Crystals of space group F-43m: density, band gap and volume per atom

For 8 crystals of space group F-43m, the density, band gap and volume per atom given here were calculated with r2SCAN+rVV10, using the unnamed plane-wave code.

```
crystal     density (g/cm³)  band gap (eV)  volume per atom (Å³)
TiNi4SiO8             5.355            2.3                  9.72
LiCoIrSi             10.830            0.0                 10.97
LaNbAlPbO6            7.784            0.0                 11.99
Mn2AlCo               6.358            0.0                 12.78
TiAlNiCu              6.395            0.0                 12.79
SrCaZrSnO6            5.330            4.7                 13.51
TiAlCuIr              9.940            0.0                 13.81
CsTlSnCl6             4.343            3.0                 28.41
```

Taken as a whole, the data suggest that a larger band gap is usually accompanied by a lower density. An exception is SrCaZrSnO6 compared with CsTlSnCl6: its band gap is larger, 4.7 eV against 3.0 eV, yet its density, 5.330 g/cm³, is higher than the 4.343 g/cm³ of CsTlSnCl6. At the upper end of the density values stands LiCoIrSi, with 10.830 g/cm³. At the lower end stands CsTlSnCl6, with 4.343 g/cm³.